The table lists the Fermi velocity and density of states near the Fermi level of 10 crystals of space group Pmm2 that contain oxygen, all calculated with PBEsol in GPAW 26.7.0.

```
crystal,mean Fermi velocity (×10⁵ m/s),DOS within 0.2 eV of the Fermi level (states/eV per atom)
KTiSeO,1.9,0.5
RbTiSeO,1.9,0.5
CsTiSeO,2.0,0.5
TiHClO,2.2,0.4
KVSO,2.5,0.4
VCuSeO,2.9,0.6
TiTlSeO,3.1,0.6
VAuSeO,3.2,0.6
KVTeO,4.0,0.3
CaO3,5.8,0.3
```

In this set of crystals, the Fermi velocity gave no clear indication of the density of states near the Fermi level. The 5 crystals that contain titanium had a mean Fermi velocity of 2.2 ×10⁵ m/s, the others one of 3.7 ×10⁵ m/s.